**A table of crystals of space group P1 that contain carbon with their lattice parameter a and lattice parameter b**

Using VASP with PBE, the lattice parameter a and lattice parameter b were calculated for each of 7 crystals of space group P1 that contain carbon, and the table records the results.

| crystal | a (Å) | b (Å) |
|---|---|---|
| Si10GeSn8C | 7.11 | 7.123 |
| Si8GeSnC10 | 5.47 | 6.319 |
| SiGe3C2S2O2 | 5.66 | 5.787 |
| Si10GeSnC8 | 5.72 | 5.717 |
| Si3GeC2S2O2 | 5.58 | 5.676 |
| Mn4FeC2 | 4.48 | 4.963 |
| Si5C7 | 4.62 | 4.692 |

On the whole, the lattice parameter a was larger where the lattice parameter b was larger. Comparing Si8GeSnC10 with Si10GeSnC8 gave a counterexample. The lattice parameter b of Si8GeSnC10, 6.319 Å, was larger than that of Si10GeSnC8, 5.717 Å, whereas its lattice parameter a, 5.47 Å, was smaller than the 5.72 Å found for Si10GeSnC8.

At one end of the range stood Si10GeSn8C, with a lattice parameter b of 7.123 Å, the largest lattice parameter b in the table. At the other end stood Si5C7, with 4.692 Å. The 3 crystals that contain tin had a mean lattice parameter b of 6.386 Å, against 5.280 Å for the rest.